The table lists the electron affinity, ionisation energy and minimum direct gap of 10 films with (11-20) faces, calculated with rev-vdW-DF2 in CP2K 2026.2. A prior PBEsol relaxation fixes the structures used here.

| crystal | crystal structure | film | electron affinity (eV) | ionisation energy (eV) | minimum direct gap (eV) |
|---|---|---|---|---|---|
| CaScTlN2(11-20) | R3m | 5.1 Å | 2.862 | 3.927 | 1.070 |
| ZnSnSbAs(11-20) | R3m | 8.5 Å | 4.499 | 4.737 | 0.544 |
| Al3InSb3As(11-20) | R3m | 13.0 Å | 4.426 | 4.796 | 0.370 |
| SiGe3Sn2(11-20) | P3m1 | 4.2 Å, H-capped | 3.294 | 5.099 | 2.058 |
| CdHgTeSe(11-20) | R3m | 6.7 Å | 4.416 | 5.290 | 0.874 |
| Al2AsP(11-20) | R3m | 5.9 Å | 5.299 | 5.611 | 0.312 |
| MgSnN2(11-20) | P3m1 | 3.4 Å | 4.557 | 5.846 | 1.412 |
| Zn3CdHgS5(11-20) | R3m | 5.9 Å | 4.107 | 5.894 | 1.787 |
| Ga3AlN4(11-20) | P3m1 | 6.3 Å | 4.121 | 6.109 | 1.987 |
| NaTaO3(11-20) | R3c | 11.0 Å | 3.724 | 6.792 | 3.068 |

The electron affinity ranges from 2.862 eV for CaScTlN2(11-20) up to 5.299 eV for Al2AsP(11-20). A larger minimum direct gap usually goes with a smaller electron affinity in this set. One exception is Ga3AlN4(11-20) compared with CaScTlN2(11-20). Its minimum direct gap is larger (1.987 eV against 1.070 eV), while its electron affinity is larger (4.121 eV against 2.862 eV). Crystals that contain arsenic, 3 in all, average 4.741 eV in electron affinity, against 3.869 eV for the remainder.